### Formation energy, density, band gap and mean nearest-neighbour distance for crystals that contain oxygen

Calculated values (PBE+D3(BJ), VASP) of the formation energy, density, band gap and mean nearest-neighbour distance are tabulated for 10 crystals that contain oxygen.

```
crystal            formation energy (eV/atom)  density (g/cm³)  band gap (eV)  mean nearest-neighbour distance (Å)
VOF3 (Pnc2)                           −2.4906            2.982            2.2                               1.7772
YBiO3 (Pmm2)                          −2.3157            6.934            1.3                               2.2520
AlGa3O6 (R3)                          −2.1977            5.757            3.2                               1.9152
Al2SbPO8 (P222)                       −1.9365            3.094            2.8                               1.7252
MgSiI2O2 (Pmm2)                       −1.6082            4.924            0.0                               2.1789
MgZnH4O4 (C2/m)                       −1.4903            3.271            3.0                               1.1990
BaSnTeO2 (P4/mmm)                     −1.1686            6.175            0.0                               2.5335
AgSbH4O4 (P2/m)                       −0.8069            4.561            0.8                               1.2593
AlAgSeO (Pmm2)                        −0.7543            4.004            0.0                               2.1683
Sb2Te2O (C2/m)                        −0.4843            6.504            0.0                               2.5289
```

As a rule, the band gap falls as the mean nearest-neighbour distance rises in this table. An exception is AlGa3O6: its mean nearest-neighbour distance is larger than that of AgSbH4O4 (1.9152 Å against 1.2593 Å), yet its band gap is larger (3.2 eV against 0.8 eV). A further exception is found for YBiO3 and AlAgSeO: YBiO3 has the larger mean nearest-neighbour distance (2.2520 Å against 2.1683 Å), yet its band gap is larger than that of AlAgSeO (1.3 eV against 0.0 eV). It is not shown by these calculations that all of the crystals can be made. Some exist only on paper.